## Distance to the site's neighbours, gap between filled and empty levels and substitution energy of point defects in crystals that contain titanium

The table below lists the distance to the site's neighbours, gap between filled and empty levels and substitution energy of 8 point defects in crystals that contain titanium, calculated with PBEsol in the unnamed plane-wave code.

| crystal | crystal structure | defect | mean distance to neighbours (Å) | gap between filled and empty levels (eV) | substitution energy (eV) |
|---|---|---|---|---|---|
| Sr3Ti2O7 | I4/mmm | P-doped, cell of 48 atoms | 2.331 | 0.382 | 7.680 |
| Y2Ti2O7 | Fd-3m | N-doped, cell of 44 atoms | 1.945 | 0.523 | 5.323 |
| MgTi2O5 | Cmcm | S-doped, cell of 48 atoms | 2.362 | 2.070 | 4.583 |
| TiSiO4 | C2 | Nb-doped, cell of 36 atoms | 1.878 | 0.164 | 2.726 |
| ZrTiP2Cl2 | – | Ga-doped, sheet, cell of 36 atoms | 2.972 | 0.109 | 2.224 |
| PbTiO3 | P4mm | In-doped, cell of 30 atoms | 2.563 | 0.130 | 1.076 |
| TiO2 | I4/m | Nb-doped, cell of 36 atoms | 1.901 | 0.000 | 1.032 |
| TiZnO3 | R-3 | Cd-doped, cell of 40 atoms | 2.246 | 3.070 | 0.855 |

No clear relation between distance to the site's neighbours and gap between filled and empty levels shows up in this table. With almost equal distance to the site's neighbours, 2.331 Å for P-doped Sr3Ti2O7 and 2.362 Å for S-doped MgTi2O5, the two crystals still differ clearly in gap between filled and empty levels: 0.382 eV and 2.070 eV.